Each of the 13 point defects in crystals that contain selenium below is given with its distance to the site's neighbours and change in volume per atom. These were calculated with r2SCAN+rVV10 in VASP 6.6.1.

| crystal | crystal structure | defect | mean distance to neighbours (Å) | change in volume (%) |
|---|---|---|---|---|
| PtSeS | P3m1 | 8.33% N | 2.1869 | −3.46 |
| InSe | P6_3/mmc | 25% Co | 2.3070 | −15.50 |
| PbSe2 | I4/mcm | As-doped, cell of 24 atoms | 2.3869 | −0.32 |
| SnSb2Te2Se2 | R3m | Al-doped, cell of 28 atoms | 2.4667 | −1.89 |
| Zn5SeS4 | R3m | 20% Li | 2.5166 | 0.26 |
| ZrSnSe2S2 | P2/m | 25% P | 2.5998 | −3.08 |
| TaWSe2S2 | P3m1 | Br-doped, cell of 24 atoms | 2.6194 | −1.29 |
| ZrSe2 | CdI2 type | Au-doped, cell of 27 atoms | 2.6675 | −0.55 |
| NbMoSe2S2 | P-6m2 | Sb-doped, cell of 24 atoms | 2.6792 | 3.74 |
| MoSeS | P3m1 | 25% Br | 2.6951 | 0.98 |
| Sn4Se3S5 | P3m1 | 8.33% Bi | 2.8135 | 0.73 |
| HgCdSe2 | P-4m2 | 25% Bi | 2.8305 | 6.39 |
| PbSe | rock salt | I-doped, cell of 32 atoms | 3.2623 | 1.73 |

HgCdSe2 with 25% Bi has the largest change in volume per atom in the table, 6.39 %. InSe with 25% Co has the smallest change in volume per atom, −15.50 %. Crystals with a larger change in volume per atom mostly have a larger distance to the site's neighbours too. Not every pair fits. For As-doped PbSe2 the change in volume per atom is −0.32 %, for ZrSnSe2S2 with 25% P it is −3.08 %, so As-doped PbSe2 has the larger change in volume per atom. Its distance to the site's neighbours, 2.3869 Å, is still smaller than that of ZrSnSe2S2 with 25% P, 2.5998 Å.